### Results for films that contain oxygen: electron affinity and surface energy

Collected below are the electron affinity and surface energy of 8 films that contain oxygen, obtained from revPBE calculations carried out with SIESTA 5.4.2.

```
crystal	crystal structure	film	electron affinity (eV)	surface energy (J/m²)
Nb2O5(100)	C2/m	19.4 Å	4.3	0.56
NaBiO2(001)	C2/c	7.2 Å	2.6	0.31
HfO2(100)	P4_2/nmc	9.0 Å	1.6	1.36
Ta2O5(010)	Pmmn	13.1 Å	4.1	0.56
TiO2(010)	Pnma	7.5 Å	4.3	0.29
YTaO4(100)	I-4m2	4.0 Å	2.3	0.50
In2O3(0001)	R-3c	7.4 Å	5.2	0.89
HfGeO4(10-10)	P6_3mc	5.2 Å	4.2	1.06
```

The surface energy gives little indication of the electron affinity here. The electron affinity ranges from 1.6 eV for HfO2(100) to 5.2 eV for In2O3(0001).